Below are 8 crystals of space group Pa-3. For each one, SevenNet 0.13.0 calculations at the SevenNet-0 level give the density, lattice parameter a, elastic constant C44 and Poisson's ratio shown.

| crystal | density (g/cm³) | a (Å) | C44 (GPa) | Poisson's ratio |
|---|---|---|---|---|
| PdSe2 | 7.22 | 6.24 | 4.32 | 0.464 |
| PdTe2 | 8.02 | 6.69 | 6.98 | 0.454 |
| PdAs2 | 7.51 | 6.10 | 12.09 | 0.444 |
| PtAs2 | 10.30 | 6.06 | 23.71 | 0.407 |
| NiAs2 | 7.13 | 5.79 | 23.36 | 0.403 |
| RuO2 | 7.52 | 4.90 | 87.85 | 0.362 |
| IrO2 | 12.40 | 4.93 | 101.20 | 0.343 |
| TiO2 | 4.57 | 4.88 | 89.03 | 0.314 |

Sort the table by Poisson's ratio, and the elastic constant C44 mostly decreases along it. PtAs2 and NiAs2 go against the tendency. The Poisson's ratio of PtAs2 is higher (0.407, compared with 0.403), and still its elastic constant C44 is higher: 23.71 GPa compared with 23.36 GPa. The elastic constant C44 ranges from 4.32 GPa for PdSe2 up to 101.20 GPa for IrO2.